The table holds 11 single layers that contain bromine with their ionisation energy and band gap, all calculated with PBE+D3(BJ) using the unnamed plane-wave code.

| crystal | ionisation energy (eV) | band gap (eV) |
|---|---|---|
| CrBr2 | 4.753 | 0.456 |
| AuBr | 5.336 | 1.948 |
| Nb2SeS3Br4 | 5.537 | 1.369 |
| IrBr3 | 5.699 | 1.779 |
| HfBrN | 6.095 | 2.135 |
| NaLiNb2Br12 | 6.688 | 1.485 |
| LiBiBr2Cl2 | 6.711 | 3.051 |
| CaHBr | 6.863 | 4.241 |
| AlBr3 | 7.013 | 4.015 |
| CdBr2 | 7.204 | 3.295 |
| CaCdBr4 | 7.382 | 3.396 |

I see a tendency for the ionisation energy to be higher where the band gap is larger. Compare AuBr and NaLiNb2Br12. The band gap of AuBr is larger (1.948 eV against 1.485 eV), and still its ionisation energy is lower (5.336 eV against 6.688 eV).

The same kind of break shows up for CaHBr and CdBr2. With 4.241 eV, CaHBr has a larger band gap than CdBr2 with 3.295 eV, but CaHBr ends up with the lower ionisation energy, 6.863 eV versus 7.204 eV. I get the smallest band gap for CrBr2 (0.456 eV) and the largest band gap for CaHBr (4.241 eV).